The values in the table are computed ones: the distance to the site's neighbours and change in volume per atom of 10 point defects in crystals that contain selenium, from CHGNet 0.3.0+D3(BJ) runs in the chgnet package.

```
crystal,crystal structure,defect,mean distance to neighbours (Å),change in volume (%)
HfSe2,CdI2 type,"12.5% N, −0.5% biaxial strain in the (0001) plane",2.0434,-3.102
Hg3SeS2,C2,"P-doped, cell of 24 atoms",2.4338,0.297
WMoTeSe3,P3m1,"Ta-doped, cell of 24 atoms",2.5810,0.165
Zn2TeSe,P-4m2,12.5% Sb,2.5935,-0.471
Hf3SeS5,P3m1,"Sc-doped, cell of 36 atoms",2.6011,0.285
WMo3Se8,P-6m2,"Sn-doped, cell of 36 atoms",2.6935,1.807
Mo2TeSe3,P3m1,"Bi-doped, cell of 24 atoms",2.7705,4.098
Bi2Se3,R-3m,"16.7% Cl, −1% biaxial strain in the (0001) plane",2.8507,1.041
Bi2Sb2Te3Se3,R3m,"Sn-doped, cell of 30 atoms",2.9176,-0.747
Mo2TeSeS2,P3m1,"Bi-doped, cell of 24 atoms",2.9769,-0.877
```

Knowing the change in volume per atom of a crystal in this table tells you little about its distance to the site's neighbours. If we split the table into the 5 crystals that contain tellurium and the rest, the mean distance to the site's neighbours comes out at 2.7679 Å and 2.5245 Å respectively.